# Density of states near the Fermi level and lattice parameter c of crystals of space group P4/nmm that contain silver

Below are 6 crystals of space group P4/nmm that contain silver with their density of states near the Fermi level and lattice parameter c. All values were calculated with r2SCAN using VASP.

| crystal | DOS within 0.2 eV of the Fermi level (states/eV per atom) | c (Å) |
|---|---|---|
| ScAg | 1.341 | 6.5111 |
| TaAg | 0.786 | 6.1207 |
| ZrAg | 0.543 | 6.6043 |
| HfAg | 0.521 | 6.5499 |
| NiAg2Sn | 0.411 | 7.4036 |
| CuAg | 0.270 | 7.2419 |

Lattice parameter c and density of states near the Fermi level tend to move in opposite directions in this table. Compare ScAg with TaAg: lattice parameter c 6.5111 Å against 6.1207 Å, density of states near the Fermi level 1.341 states/eV per atom against 0.786 states/eV per atom. The lattice parameter c of ScAg is larger, yet its density of states near the Fermi level is higher. Of all entries, ScAg has the highest density of states near the Fermi level, at 1.341 states/eV per atom, and CuAg the lowest, at 0.270 states/eV per atom. Compare ScAg and HfAg: lattice parameter c 6.5111 Å and 6.5499 Å, density of states near the Fermi level 1.341 states/eV per atom and 0.521 states/eV per atom. Similar in one, clearly apart in the other.